Results for crystals that contain nickel: mean nearest-neighbour distance and formation energy

The table below lists the mean nearest-neighbour distance and formation energy of 10 crystals that contain nickel, calculated with PBEsol in VASP.

\begin{tabular}{lrrr}
\hline
crystal & structure & mean nearest-neighbour distance (Å) & formation energy (eV/atom) \\
\hline
CoNi2Mo2 & I4mm & 2.497 & 0.065 \\
Co2Ni2Pd3Pt & Amm2 & 2.590 & 0.017 \\
Fe4Co5Ni & P4/mmm & 2.399 & 0.008 \\
Al5Ni3Cu4 & Cmm2 & 2.383 & -0.093 \\
Ni2PBr & P-4m2 & 2.224 & -0.117 \\
Al4Co3Ni4 & P3m1 & 2.361 & -0.344 \\
Al7GaNi4 & R3m & 2.434 & -0.436 \\
CdNi3O4 & Pm-3m & 2.166 & -0.505 \\
CoNiSi4 & Pmmn & 2.291 & -0.558 \\
CoNi4Pt2RuSi8 & Cm & 2.312 & -0.633 \\
\hline
\end{tabular}

The formation energy ranges from -0.633 eV/atom for CoNi4Pt2RuSi8 to 0.065 eV/atom for CoNi2Mo2. The table shows a tendency for the mean nearest-neighbour distance to be larger in crystals whose formation energy is higher. The trend does not hold for Al5Ni3Cu4 and Al7GaNi4. Although the formation energy of Al5Ni3Cu4 is higher, at -0.093 eV/atom compared with -0.436 eV/atom, its mean nearest-neighbour distance is smaller: 2.383 Å against 2.434 Å.